Calculated effective hole mass, volume per atom, effective electron mass and density of crystals that contain phosphorus

Calculations with PBEsol, run in VASP, supply the effective hole mass, volume per atom, effective electron mass and density of the 18 crystals that contain phosphorus in the table.

<table>
<tr><th>crystal</th><th>structure</th><th>hole mass (mₑ)</th><th>volume per atom (Å³)</th><th>electron mass (mₑ)</th><th>density (g/cm³)</th></tr>
<tr><td>Lu2VPO8</td><td>I-4m2</td><td>8.20</td><td>12.105</td><td>1.74</td><td>6.400</td></tr>
<tr><td>Ag3PO3</td><td>R3c</td><td>0.60</td><td>13.206</td><td>0.51</td><td>7.232</td></tr>
<tr><td>Sc2AlGa3PN5</td><td>P3</td><td>0.58</td><td>13.251</td><td>0.44</td><td>4.460</td></tr>
<tr><td>B5SbAs2P2</td><td>R3m</td><td>0.31</td><td>13.611</td><td>0.31</td><td>4.729</td></tr>
<tr><td>Li2Mg2PN</td><td>R3m</td><td>0.36</td><td>13.842</td><td>0.19</td><td>2.149</td></tr>
<tr><td>TaNb2PO10</td><td>P4mm</td><td>1.52</td><td>16.554</td><td>0.38</td><td>3.996</td></tr>
<tr><td>Li4HgP2</td><td>R-3m</td><td>0.59</td><td>18.618</td><td>0.44</td><td>3.699</td></tr>
<tr><td>GaAlP2</td><td>Pmc2_1</td><td>0.34</td><td>20.294</td><td>0.31</td><td>3.245</td></tr>
<tr><td>Ca3Li3SbAsP</td><td>P-6</td><td>0.25</td><td>21.233</td><td>0.29</td><td>3.204</td></tr>
<tr><td>Al2AsP</td><td>Pm</td><td>0.29</td><td>21.657</td><td>0.31</td><td>3.064</td></tr>
<tr><td>AlGaInP3</td><td>Pm</td><td>0.24</td><td>21.869</td><td>0.14</td><td>3.853</td></tr>
<tr><td>Al2GaInAs2P2</td><td>Cm</td><td>0.26</td><td>22.748</td><td>0.17</td><td>4.109</td></tr>
<tr><td>AlGa2SbP2</td><td>I-4m2</td><td>0.16</td><td>22.789</td><td>0.10</td><td>4.252</td></tr>
<tr><td>Al3InAs2P2</td><td>Amm2</td><td>0.25</td><td>22.821</td><td>0.31</td><td>3.707</td></tr>
<tr><td>Al6SbAs3P2</td><td>Cm</td><td>0.32</td><td>22.979</td><td>0.32</td><td>3.435</td></tr>
<tr><td>GaIn2P3</td><td>Imm2</td><td>0.15</td><td>23.503</td><td>0.07</td><td>4.619</td></tr>
<tr><td>AlIn2P3</td><td>Imm2</td><td>0.22</td><td>23.570</td><td>0.11</td><td>4.104</td></tr>
<tr><td>K3PCl6</td><td>Fm-3m</td><td>1.35</td><td>29.363</td><td>0.60</td><td>2.041</td></tr>
</table>

Of all entries, Lu2VPO8 shows the largest effective hole mass (8.20 mₑ), while GaIn2P3 shows the smallest (0.15 mₑ). On the whole, the effective hole mass grows with the effective electron mass: where the effective electron mass is larger, the effective hole mass is mostly larger too. Compare Al2AsP with Li2Mg2PN: the effective electron mass of Al2AsP, 0.31 mₑ, exceeds that of Li2Mg2PN, 0.19 mₑ, yet the effective hole mass of Al2AsP, 0.29 mₑ, is smaller than the 0.36 mₑ of Li2Mg2PN. Of the crystals in the table, 3 contain oxygen. Their mean effective hole mass is 3.44 mₑ, against 0.38 mₑ for the remainder.